For 18 point defects in crystals that contain indium we calculated defect formation energy and maximum gap near the Fermi level with PBE, using Quantum ESPRESSO 7.5, and collected the results in the table.

| crystal | crystal structure | defect | defect formation energy (eV) | max. gap near the Fermi level (eV) |
|---|---|---|---|---|
| KInS2 | R-3m | In-on-K antisite, cell of 28 atoms | 1.7 | 1.53 |
| Sc4AlInN6 | Cmmm | Al-on-Sc antisite (site 1 of 2), cell of 24 atoms | 1.9 | 0.67 |
| InSb | zinc blende | Sb vacancy, cell of 31 atoms | 2.2 | 0.20 |
| AlInCdO4 | R3m | O vacancy (site 3 of 4), cell of 27 atoms | 5.2 | 0.52 |
| MgGaInO4 | R3m | Ga vacancy, cell of 27 atoms | 8.6 | 1.61 |
| Al3GaIn2N6 | Cm | F interstitial, cell of 37 atoms | 0.1 | 1.64 |
| In4As3P | P-43m | P vacancy, cell of 31 atoms | 2.5 | 0.47 |
| AlIn2As2P | Cm | P-on-As antisite (next to 2 Al and 2 In), cell of 36 atoms | -0.1 | 0.45 |
| AlIn2P3 | P3m1 | F interstitial, cell of 25 atoms | -2.3 | 1.07 |
| Al2GaIn3N6 | P3m1 | N vacancy (next to 1 Al and 3 In), cell of 35 atoms | 1.6 | 0.64 |
| Ga5InN6 | P3m1 | N vacancy (site 2 of 6), cell of 35 atoms | 3.3 | 0.85 |
| CsInWMoO8 | P3m1 | O vacancy (site 4 of 4), cell of 35 atoms | 4.1 | 2.47 |
| ScInCu2O4 | P-3m1 | Sc-on-Cu antisite, −1% biaxial strain in the (0001) plane, cell of 32 atoms | -1.6 | 0.61 |
| Al3InN4 | P3m1 | Al-on-In antisite, cell of 32 atoms | -3.6 | 1.87 |
| AlGa4InN6 | P3m1 | In-on-Ga antisite (site 2 of 4), cell of 36 atoms | 1.4 | 0.84 |
| AlInAs2 | P-4m2 | As vacancy, +2% biaxial strain in the (001) plane, cell of 31 atoms | 3.1 | 0.86 |
| AlGaIn2O6 | R3 | In-on-Ga antisite, cell of 40 atoms | 0.6 | 1.89 |
| ScInCdO4 | R3m | Sc interstitial, cell of 29 atoms | -1.6 | 1.50 |

Of all entries, the O vacancy in CsInWMoO8 has the largest maximum gap near the Fermi level (2.47 eV) and the Sb vacancy in InSb the smallest maximum gap near the Fermi level (0.20 eV). The maximum gaps near the Fermi level do not follow the defect formation energies in any recognisable pattern. Averaged over the 3 crystals that contain arsenic, the maximum gap near the Fermi level is 0.59 eV, against 1.19 eV for the rest. Defects are neutral throughout, and each energy is for atoms exchanged with the pure elements.